Crystals that contain germanium: Young's modulus and bulk modulus

Listed below are 9 crystals that contain germanium together with their Young's modulus and bulk modulus, each obtained from a MACE-MPA-0 calculation in MACE 0.3.16.

```
crystal       structure  Young's modulus (GPa)  bulk modulus (GPa)
Mg4SiGe2SnN8         P1                 196.91              145.05
CoPt3Si2Ge2          Pm                 170.47              172.76
Ta12Ga3Ge          Fm-3                 179.54              121.81
MgGe2B2            Pnnm                 106.82               88.23
CoPtSiGe         Pmc2_1                 198.22              175.05
TaNb2Ge6           C222                 281.09              182.86
ZrGeO3             Pnma                 127.21              131.63
PdPtSiGe         Pmn2_1                 135.36              143.43
HfSiGeSnO8         Imm2                 246.14              195.17
```

The highest bulk modulus in the table belongs to HfSiGeSnO8 (195.17 GPa). The lowest bulk modulus belongs to MgGe2B2 (88.23 GPa). On balance, a higher Young's modulus goes with a higher bulk modulus in this set. Ta12Ga3Ge and PdPtSiGe illustrate an exception: the Young's modulus of Ta12Ga3Ge (179.54 GPa) is higher than that of PdPtSiGe (135.36 GPa), but the bulk modulus of Ta12Ga3Ge (121.81 GPa) is lower than that of PdPtSiGe (143.43 GPa).